Table of band gap and ionisation energy for films with (100) faces

The table lists the band gap and ionisation energy of 8 films with (100) faces, all calculated with HSE03 in the unnamed plane-wave code. The calculations start from crystal structures that PBEsol has already relaxed.

| crystal | crystal structure | film | band gap (eV) | ionisation energy (eV) |
|---|---|---|---|---|
| TiO2(100) | P4_2/mnm | 9.2 Å | 3.78 | 8.695 |
| KLaTi2O6(100) | I-42m | 8.2 Å | 3.62 | 6.963 |
| Li2VAlO4(100) | – | 10 Å, V at the surface | 2.65 | 4.206 |
| ZrTiO4(100) | Pmn2_1 | 7.8 Å | 5.25 | 8.258 |
| MnCoF4(100) | – | 10 Å, F at the surface | 2.19 | 6.021 |
| HfO2(100) | P4_2/nmc | 3.6 Å | 5.21 | 6.905 |
| Li10V3Al5Co2O20(100) | – | 10 Å, Co at the surface | 0.38 | 4.250 |
| YNbO4(100) | P2_1 | 15.3 Å | 3.76 | 7.709 |

Of all entries, TiO2(100) shows the highest ionisation energy (8.695 eV), while Li2VAlO4(100) shows the lowest ionisation energy (4.206 eV). Crystals with a higher ionisation energy mostly have a larger band gap as well. The tendency fails for YNbO4(100) against HfO2(100): the ionisation energy of YNbO4(100) is higher (7.709 eV versus 6.905 eV), and still its band gap is smaller (3.76 eV versus 5.21 eV). The mean ionisation energy comes to 7.972 eV for the 3 crystals that contain titanium, against 5.818 eV for the rest. Compare Li2VAlO4(100) and Li10V3Al5Co2O20(100). Their ionisation energy nearly matches (4.206 eV, 4.250 eV), while the band gap clearly differs (2.65 eV, 0.38 eV).